The table below lists the change in volume per atom and distance to the site's neighbours of 10 point defects in crystals that contain gallium, as they were calculated with PBE in VASP.

```
crystal	crystal structure	defect	change in volume (%)	mean distance to neighbours (Å)
Ga2In2SbAs3	Pm	Cd-doped, cell of 32 atoms	-0.47	2.6994
Al2Ga4SbAs5	P3m1	Te-doped, cell of 36 atoms	2.08	2.7582
Ga3In3SbAs5	Cm	Si-doped, cell of 36 atoms	-0.40	2.4970
AlGaInN3	Cm	16.7% S, +1.5% biaxial strain in the (11-20) plane	5.58	2.5204
AlGa3Sb4	Pm	In-doped, cell of 32 atoms	1.16	2.8299
GaInCdO4	Imma	F-doped, cell of 28 atoms	1.85	2.3432
ScGaCu2O4	P-3m1	Cd-doped, cell of 32 atoms	1.60	2.2599
Ga2AsP	R3m	Sn-doped, cell of 28 atoms	2.98	2.6069
AlGaInP3	Imm2	Sn-doped, cell of 30 atoms	2.53	2.6892
AlGaIn2P4	R3m	Cd-doped, cell of 32 atoms	1.23	2.5572
```

The values of the change in volume per atom spanned the range between Cd-doped Ga2In2SbAs3, with -0.47 %, and AlGaInN3 with 16.7% S, with 5.58 %. The values of the change in volume per atom were scattered without a clear pattern when set against the distance to the site's neighbours.